UPET 0.3.1 calculations with PET-OMat-S gave the maximum shift of a host atom and defect formation energy of the 18 point defects in crystals that contain aluminium set out in the table.

\begin{tabular}{lrrrr}
\hline
crystal & crystal structure & defect & max. shift of a host atom (Å) & defect formation energy (eV) \\
\hline
Al2PN & P3m1 & P-on-Al antisite (4-fold site), cell of 36 atoms & 0.249 & 1.6 \\
GaAlAs2 & P3m1 & As vacancy (site 1 of 6), cell of 47 atoms & 0.445 & 3.5 \\
Al2In2As3P & R3m & P-on-Al antisite (next to 1 As and 3 P), cell of 32 atoms & 0.154 & 2.4 \\
Al2Pt & antifluorite & Al-on-Pt antisite, cell of 24 atoms & 0.088 & 0.0 \\
Ti4Al11Ni & P4mm & Al vacancy (site 7 of 7), cell of 31 atoms & 0.082 & 1.7 \\
AlGa2InAs4 & Pm & As vacancy (next to 3 Ga and 1 In), cell of 31 atoms & 0.946 & 2.3 \\
InAlN2 & Pmn2\_1 & In vacancy, cell of 31 atoms & 0.242 & 5.6 \\
AlGa5As6 & R3 & Al vacancy, cell of 47 atoms & 0.252 & 3.1 \\
AlRu3 & Fm-3m & Al vacancy, cell of 31 atoms & 0.046 & 3.0 \\
Sc2AlIn2N5 & R3m & H interstitial, cell of 41 atoms & 0.398 & 1.1 \\
Al4GaAs4P & R3m & As vacancy (site 2 of 4), cell of 39 atoms & 0.546 & 3.0 \\
TiTaAl6 & P4/mmm & Ti vacancy, cell of 31 atoms & 0.125 & 2.5 \\
SrAlGe & P-6m2 & Sr vacancy, cell of 23 atoms & 0.494 & 2.2 \\
ScAl3C3 & P6\_3/mmc & Al vacancy (4-fold site), cell of 41 atoms & 0.388 & 5.1 \\
AlIn3P3N & Amm2 & In vacancy (next to 1 N), cell of 31 atoms & 0.790 & 4.1 \\
Al2SbAs & P-4m2 & Al vacancy (next to 2 As and 2 Sb), cell of 31 atoms & 0.205 & 2.9 \\
AlGaAsN & P3m1 & Ga-on-Al antisite (site 1 of 3), cell of 36 atoms & 0.674 & 0.8 \\
Al7As3P4 & R3m & P vacancy (site 2 of 4), cell of 41 atoms & 0.355 & 3.9 \\
\hline
\end{tabular}

No obvious pattern links the defect formation energy of these crystals to their maximum shift of a host atom. Maximum shift of a host atom runs from 0.046 Å for the Al vacancy in AlRu3 up to 0.946 Å for the As vacancy in AlGa2InAs4. Averaged over the 5 crystals that contain gallium, the maximum shift of a host atom is 0.573 Å. For the remainder the average is 0.278 Å.